# Computed maximum atomic spin moment and maximum gap near the Fermi level for point defects in crystals that contain oxygen

Here we collect the maximum atomic spin moment and maximum gap near the Fermi level of 10 point defects in crystals that contain oxygen. Every value was calculated with LDA, using VASP 6.6.1. The structures used here come from an earlier relaxation with PBE.

| crystal | crystal structure | defect | max. spin moment of an atom (μB) | max. gap near the Fermi level (eV) |
|---|---|---|---|---|
| GeSnO4 | Pmn2_1 | Sn vacancy, cell of 23 atoms | 0.6 | 0.8 |
| HfTiSi2O8 | I-4m2 | N-doped, cell of 36 atoms | 0.5 | 1.5 |
| ZrHf3O8 | P1 | P-doped, cell of 24 atoms | 0.3 | 1.7 |
| KO | P-62m | Cl-doped, cell of 36 atoms | 0.2 | 2.2 |
| ScGa3O6 | Cm | Ga vacancy (site 1 of 3), cell of 29 atoms | 0.5 | 2.3 |
| BaO2 | I4/mmm | 6.25% Cl | 0.2 | 2.6 |
| HfTiGe2O8 | I-4m2 | Ga-doped, cell of 24 atoms | 0.1 | 2.8 |
| TiSiO4 | I-4 | Ti vacancy, cell of 23 atoms | 0.7 | 3.0 |
| HfO2 | P4_2/nmc | Hf vacancy, +1% biaxial strain in the (001) plane, cell of 23 atoms | 0.5 | 3.6 |
| YAl3O6 | C2/m | Al vacancy (6-fold site), cell of 29 atoms | 0.3 | 4.5 |

Knowing the maximum gap near the Fermi level of a crystal here tells you little about its maximum atomic spin moment. No crystal here goes above the maximum atomic spin moment of the Ti vacancy in TiSiO4, which is 0.7 μB, or below that of Ga-doped HfTiGe2O8, which is 0.1 μB.